### Table of maximum atomic spin moment and distance to the site's neighbours, point defects in crystals that contain germanium

Below are maximum atomic spin moment and distance to the site's neighbours of 11 point defects in crystals that contain germanium. The values come from r2SCAN calculations run in VASP 6.6.1.

| crystal | crystal structure | defect | max. spin moment of an atom (μB) | mean distance to neighbours (Å) |
|---|---|---|---|---|
| SiGe | Cm | Mn-doped, cell of 30 atoms | 3.7 | 2.45 |
| MnAlGe | P4/nmm | 25% Si | 2.5 | 2.59 |
| Si3Ge3N8 | C2 | Nb-doped, cell of 28 atoms | 0.7 | 2.00 |
| HfGe3O8 | Cmmm | 6.25% N | 0.7 | 1.97 |
| Sc2SiGeO7 | Cm | 4.76% N | 0.6 | 1.73 |
| SiGeN2O | P2_1 | 16.7% As | 0.4 | 2.32 |
| Si3Ge2SnN8 | Pm | In-doped, cell of 28 atoms | 0.4 | 2.05 |
| MgGeN2 | R-3m | Ag-doped, cell of 28 atoms | 0.3 | 2.28 |
| Sc2GeTe4 | – | Sb-doped, sheet, cell of 28 atoms | 0.2 | 3.09 |
| GeBi2O5 | Cmc2_1 | Sb-doped, cell of 32 atoms | 0.2 | 1.98 |
| GeSnBi4Se8 | – | 12.5% Pb, sheet | 0.1 | 3.06 |

In this set, maximum atomic spin moment does not follow distance to the site's neighbours in any clear way. Maximum atomic spin moment is largest for Mn-doped SiGe, at 3.7 μB, and smallest for GeSnBi4Se8 with 12.5% Pb, at 0.1 μB.